Crystals that contain scandium: formation energy and band gap

This table summarizes formation energy and band gap of 8 crystals that contain scandium, as computed at the PBE level with SIESTA.

| crystal | structure | formation energy (eV/atom) | band gap (eV) |
|---|---|---|---|
| ScMn6Ge2Sn4 | P6/mmm | −0.185 | 0.000 |
| ScAlGaIn3N6 | Cm | −0.603 | 0.928 |
| Sc2AlInN4 | Cmmm | −1.267 | 0.915 |
| Sc3InN4 | Pm-3m | −1.557 | 0.540 |
| ScBiO3 | R3m | −2.431 | 2.809 |
| Sc4Se3O3 | R32 | −2.435 | 0.608 |
| Sc4SeS2O3 | C2 | −2.598 | 1.086 |
| ScGaO3 | Pnma | −2.670 | 3.849 |

Crystals with a higher formation energy tend to have a smaller band gap. Compared with Sc3InN4, ScAlGaIn3N6 has a higher formation energy (−0.603 eV/atom versus −1.557 eV/atom) and yet a larger band gap (0.928 eV versus 0.540 eV). The highest formation energy in the table belongs to ScMn6Ge2Sn4 (−0.185 eV/atom), the lowest to ScGaO3 (−2.670 eV/atom).